### Crystals that contain aluminium, computed density of states near the Fermi level and degree of spin polarisation near the Fermi level

This entry records calculated density of states near the Fermi level and degree of spin polarisation near the Fermi level for 14 crystals that contain aluminium. All values were obtained with r2SCAN+rVV10 as implemented in VASP 6.6.1. All calculations start from geometries relaxed with PBE.

| crystal | structure | DOS within 0.2 eV of the Fermi level (states/eV per atom) | degree of spin polarisation (%) |
|---|---|---|---|
| Al5CoNi3Ru | Amm2 | 0.31 | 1.2 |
| MnAlNi | P6_3/mmc | 0.43 | 7.2 |
| Al4CoNi2Pt | I4/mmm | 0.34 | 12.4 |
| Mn2Al2GaSi | P4mm | 0.33 | 14.4 |
| Mn2Al2GaGe | P4mm | 0.39 | 16.8 |
| Mn2Al2GaPb | P4mm | 0.53 | 31.8 |
| AlCoPt | P3m1 | 0.79 | 42.9 |
| AlNi6Ru | P4/mmm | 0.69 | 44.3 |
| MnAl | P4/mmm | 0.51 | 47.8 |
| AlCo | R-3m | 0.62 | 48.9 |
| AlFeNi6 | P4/mmm | 0.53 | 52.8 |
| AlCoAg2 | Heusler | 1.31 | 78.4 |
| LuTiAl2O6 | P4/mmm | 0.25 | 100.0 |
| YTiAl2O6 | P4/mmm | 0.25 | 100.0 |

Taking the 5 crystals that contain nickel as a group gives a mean degree of spin polarisation near the Fermi level of 23.6 %, compared with 53.4 % for the rest of the table. For these crystals, knowing the density of states near the Fermi level gives little indication of the degree of spin polarisation near the Fermi level.